## Density of states near the Fermi level, product of resistivity and mean free path and Drude plasma energy of crystals of space group Cmmm that contain molybdenum

Below are 13 crystals of space group Cmmm that contain molybdenum with their density of states near the Fermi level, product of resistivity and mean free path and Drude plasma energy. Each value was calculated in the unnamed code with r2SCAN.

```
crystal	DOS within 0.2 eV of the Fermi level (states/eV per atom)	resistivity × mean free path (×10⁻¹⁶ Ω m²)	Drude plasma energy (eV)
WMo	0.49	7.449	7.931
NbMo3	0.47	7.819	7.453
TaMo3	0.44	9.046	7.033
TaNbMo4	0.41	9.124	6.976
TiMo	1.12	5.716	6.963
Ta5Mo	1.07	6.186	6.759
Co2WMo	0.55	7.582	6.569
TiNbMo2	1.00	6.760	6.462
TiTaMo4	0.55	8.579	6.418
TaCo2Mo	0.88	6.261	6.366
CuRuMo2	0.65	8.122	6.123
TiCo2Mo	0.99	6.444	5.609
HfMo2N	0.72	8.858	5.174
```

TiMo has the highest density of states near the Fermi level in the table, 1.12 states/eV per atom. TaNbMo4 has the lowest density of states near the Fermi level, 0.41 states/eV per atom. As a rule of thumb, a larger product of resistivity and mean free path comes with a lower density of states near the Fermi level in this table. Some crystals do not follow it. Compare HfMo2N and WMo. HfMo2N has the larger product of resistivity and mean free path, 8.858 ×10⁻¹⁶ Ω m² against 7.449 ×10⁻¹⁶ Ω m². But its density of states near the Fermi level is higher, 0.72 states/eV per atom against 0.49 states/eV per atom. The 4 crystals that contain titanium have a mean density of states near the Fermi level of 0.92 states/eV per atom. The others have a mean of 0.63 states/eV per atom.